Here is what I got for 8 crystals of space group P-4m2. The table lists their band gap and longitudinal speed of sound, all calculated with r2SCAN in GPAW.

\begin{tabular}{lrr}
\hline
crystal & band gap (eV) & longitudinal speed of sound (km/s) \\
\hline
TlCuS2 & 0.00 & 3.91 \\
SiPb3 & 0.00 & 2.65 \\
ZnCuS2 & 0.00 & 5.19 \\
Li2Ga2SiGe & 0.15 & 5.56 \\
SiGe3 & 0.55 & 5.84 \\
HgZnTe2 & 0.55 & 3.19 \\
Si3Ge & 0.57 & 7.54 \\
B2AsP & 1.30 & 9.30 \\
\hline
\end{tabular}

As a rough trend, the entries with a larger band gap also have a higher longitudinal speed of sound. It doesn't hold for every pair. For HgZnTe2 I get a band gap of 0.55 eV and a longitudinal speed of sound of 3.19 km/s, for ZnCuS2 a band gap of 0.00 eV and a longitudinal speed of sound of 5.19 km/s, so HgZnTe2 has the larger band gap but its longitudinal speed of sound is lower.